Crystals that contain hafnium: formation energies

The following table contains calculated values of the formation energies for 10 crystals that contain hafnium. The calculations were carried out in VASP 6.6.1 with r2SCAN. Unlike the other columns, the mean atomic mass was not calculated but derived from the formula.

```
crystal     structure  mean atomic mass (u)  formation energy (eV/atom)
Hf8C3N3            Cm                   108                     -1.3714
HfTaC2           P2/m                    96                     -0.9954
HfTiSe4          P2_1                    90                     -1.2456
HfS2         fluorite                    81                     -1.4391
Hf5GeN8          R-3m                    77                     -1.5478
Zr3HfIn4N8       I4mm                    64                     -0.8981
HfTiS4          I-4m2                    59                     -1.5104
HfGe2SnO8         I-4                    48                     -2.3315
Ca2HfO4        I4/mmm                    46                     -3.4661
HfSi3O8          Immm                    33                     -2.9905
```

As a rule, the crystals with the higher mean atomic mass are also those with the higher formation energy. This does not hold for Hf8C3N3 and Zr3HfIn4N8. The mean atomic mass of Hf8C3N3 is higher (108 u against 64 u), but its formation energy is lower (-1.3714 eV/atom against -0.8981 eV/atom).